**Results for crystals of three elements: volume per atom and net spin moment per atom**

I ran PBE calculations in VASP for 11 crystals of three elements, and the table gives their volume per atom and net spin moment per atom. Mean atomic masses are taken from the formulas and are not calculated results.

```
crystal,volume per atom (Å³),mean atomic mass (u),net moment per atom (μB)
Mn2Al3Si2 (Pnma),13.5,35.3,0.28
Co2NiSi2 (P-4c2),12.1,46.5,0.15
ScCr2Si3 (I4/mmm),15.1,38.9,0.14
Sr2VO4 (I4/mmm),13.4,41.5,0.12
La7ZnFe2 (P4/mbm),28.6,114.9,0.04
Sc9V4Fe (P6_3/mmc),20.2,47.4,0.01
ScMnPt (Amm2),17.8,98.3,0.00
Zr5Co3B (P6_3/mcm),16.6,71.5,0.00
CrCo4Si2 (Pnma),10.9,49.1,0.00
LuV4P2 (P4_2/mnm),14.8,63.0,0.00
TaNiC2 (Pnma),9.7,65.9,0.00
```

Crystals with a higher mean atomic mass mostly have a smaller net spin moment per atom. An exception to this is La7ZnFe2. Its mean atomic mass (114.9 u) is higher than that of CrCo4Si2 (49.1 u), yet its net spin moment per atom (0.04 μB) is larger than the 0.00 μB of CrCo4Si2. Averaged over the 4 crystals that contain silicon, the net spin moment per atom is 0.14 μB. For the rest it is 0.02 μB.